We calculated the band gaps of 9 crystals of space group Cm that contain sulfur with LDA, using GPAW, and the results are given below. The geometries used here came from an earlier relaxation with r2SCAN+rVV10. The mean atomic mass was derived from the formula rather than computed.

\begin{tabular}{lrr}
\hline
crystal & band gap (eV) & mean atomic mass (u) \\
\hline
Mo2Te3S & 0.610 & 101.1 \\
Mo4Te4Se3S & 0.517 & 96.9 \\
Mo4Te5Se2S & 0.408 & 101.0 \\
GeSn2Se3S3 & 0.393 & 71.5 \\
Mo4Te5SeS2 & 0.359 & 97.1 \\
Mo4Te5S3 & 0.267 & 93.2 \\
HfSn2Se3S3 & 0.251 & 83.2 \\
ZrSn2Se3S3 & 0.218 & 73.5 \\
Mg2CdGeS4 & 0.000 & 45.2 \\
\hline
\end{tabular}

On the whole, the mean atomic mass rose with the band gap, though not in every case. GeSn2Se3S3 and Mo4Te5S3 went against this. GeSn2Se3S3 had the larger band gap, 0.393 eV against 0.267 eV, but its mean atomic mass, 71.5 u, was lower than the 93.2 u of Mo4Te5S3. The smallest band gap in the table belonged to Mg2CdGeS4 (0.000 eV), the largest to Mo2Te3S (0.610 eV).

Calculations of this kind do not tell whether every crystal here can be made. Some of them exist only on paper.